Crystals of space group P-42_1m: minimum direct gaps

This table contains minimum direct gaps of 9 crystals of space group P-42_1m. The values come from r2SCAN calculations run in VASP 6.6.1. Prior to these calculations, all structures had been relaxed with PBE. The column for mean atomic mass is computed from the formula alone.

```
crystal  minimum direct gap (eV)  mean atomic mass (u)
TiSiO4                     2.017                 23.32
VIrO4                      0.309                 51.19
MgNb2O6                    2.978                 34.01
HfSnO4                     2.943                 60.20
TiGeO4                     1.916                 30.75
ZrSiO4                     3.227                 30.55
ZrGeO4                     2.917                 37.98
MgZnF4                     5.718                 27.61
HfGeO4                     2.894                 52.52
```

MgZnF4 has the largest minimum direct gap, at 5.718 eV. VIrO4 has the smallest, at 0.309 eV. In this table, minimum direct gap and mean atomic mass appear unrelated.